### Maximum atomic spin moment and density of states near the Fermi level for a set of single layers

With WC in FLEUR, the maximum atomic spin moment and density of states near the Fermi level were calculated for 6 single layers. The table collects the results. All structures were first relaxed with r2SCAN, and these relaxed structures were used here.

```
crystal,max. spin moment of an atom (μB),DOS within 0.2 eV of the Fermi level (states/eV per atom)
CoI2,2.3,1.718
FeI2,3.4,1.147
TiF3,0.8,0.989
FeBr2,3.5,0.961
FeCl2,3.5,0.815
VWSe4,0.5,0.492
```

Sorting the entries by maximum atomic spin moment does not put them in any recognisable order of density of states near the Fermi level. At the top end of the density of states near the Fermi level range stands CoI2 with 1.718 states/eV per atom. The bottom end is VWSe4 with 0.492 states/eV per atom.